Lattice parameter a and density computed for crystals with the fluorite structure

For 8 crystals with the fluorite structure, the table reports lattice parameter a and density as obtained from calculations with SevenNet-l3i5+D3(BJ). These calculations were carried out in SevenNet.

```
crystal,a (Å),density (g/cm³)
CaCl2,6.6647,2.49
SrCl2,6.9607,3.12
CaF2,5.4704,3.17
BaH2,6.3076,3.69
SiO2,4.5569,4.22
ZrO2,5.1211,6.09
HgF2,5.6105,8.97
HfO2,5.0511,10.85
```

Where the lattice parameter a is larger, the density is usually lower. One exception concerns HgF2 and SiO2. Of the two, HgF2 has the larger lattice parameter a, at 5.6105 Å compared with 4.5569 Å. Its density of 8.97 g/cm³ is nevertheless higher than the 4.22 g/cm³ found for SiO2.